### Calculation results for crystals that contain selenium, effective electron mass, phonon-limited electron mobility at 300 K and effective hole mass

This table holds calculated effective electron mass, phonon-limited electron mobility at 300 K and effective hole mass for 15 crystals that contain selenium. The method was PBEsol, run in Quantum ESPRESSO 7.5. Mobilities combine HSE06 bands (VASP) with GGA electron–phonon couplings (Quantum ESPRESSO).

```
crystal     structure  electron mass (mₑ)  electron mobility at 300 K (cm²/(V s))  hole mass (mₑ)
CdSe      zinc blende               0.045                                     750           0.124
ZnCdSe2         P-4m2               0.068                                     746           0.164
Cd2SeS          P-4m2               0.073                                     539           0.198
ZnSe      zinc blende               0.092                                     796           0.217
ZnSe         wurtzite               0.096                                     784           0.258
ZnCdSeS           R3m               0.099                                     551           0.236
Zn2SeS           P3m1               0.132                                     493           0.336
ZnBeTeSe         P3m1               0.147                                     793           0.322
MgZnSeS          Pmm2               0.176                                     345           0.426
MgSe         wurtzite               0.188                                     281           0.482
MgSe        rock salt               0.288                                     148           0.344
NaInSe2          R-3m               0.336                                      80           0.583
CaSe        rock salt               0.373                                      75           0.377
YInSeS            R3m               0.540                                      28           0.266
BPSe4             I-4               0.840                                      66           0.371
```

For ZnSe (zinc blende), the phonon-limited electron mobility at 300 K is 796 cm²/(V s). No other crystal here reaches that. At the other end stands YInSeS, with 28 cm²/(V s). Where the effective electron mass is larger, the phonon-limited electron mobility at 300 K is mostly lower. ZnBeTeSe is an exception. Its effective electron mass is larger than that of Cd2SeS, 0.147 mₑ against 0.073 mₑ. Yet its phonon-limited electron mobility at 300 K is higher, 793 cm²/(V s) against 539 cm²/(V s). 7 crystals in the table contain zinc. Their mean phonon-limited electron mobility at 300 K is 644 cm²/(V s). The others average 246 cm²/(V s).